# Table of substitution energy and distance to the site's neighbours for point defects in crystals that contain tungsten

For 7 point defects in crystals that contain tungsten, I calculated the substitution energy and distance to the site's neighbours with PBE+D3(BJ) in GPAW, and the results are in the table below.

```
crystal     crystal structure                                                              defect  substitution energy (eV)  mean distance to neighbours (Å)
W2Mo2Se5S3               P3m1                                          Bi-doped, cell of 36 atoms                       5.1                             2.79
WSe2                 P6_3/mmc                                          Sb-doped, cell of 24 atoms                       4.4                             2.68
WSnSeS3                  P3m1  Bi-doped, −1% biaxial strain in the (0001) plane, cell of 24 atoms                       2.0                             2.88
W2TeS3                 Pmn2_1                                          Br-doped, cell of 24 atoms                       0.5                             2.65
NbWSe4                  P-3m1                                          Cl-doped, cell of 36 atoms                      -1.0                             2.52
W4Te3S5                  P3m1                                          Ta-doped, cell of 36 atoms                      -1.3                             2.46
WMoTe2S2                P-6m2                                          Ta-doped, cell of 24 atoms                      -1.3                             2.47
```

Looking at distance to the site's neighbours, Bi-doped WSnSeS3 comes out highest at 2.88 Å and Ta-doped W4Te3S5 lowest at 2.46 Å. There is a tendency for a higher substitution energy to come with a larger distance to the site's neighbours. Bi-doped W2Mo2Se5S3 doesn't follow this. Its substitution energy is higher than that of Bi-doped WSnSeS3 (5.1 eV against 2.0 eV), yet its distance to the site's neighbours, 2.79 Å, is smaller than the 2.88 Å of Bi-doped WSnSeS3. The defects are neutral, and their energies are for atoms exchanged with the pure elements.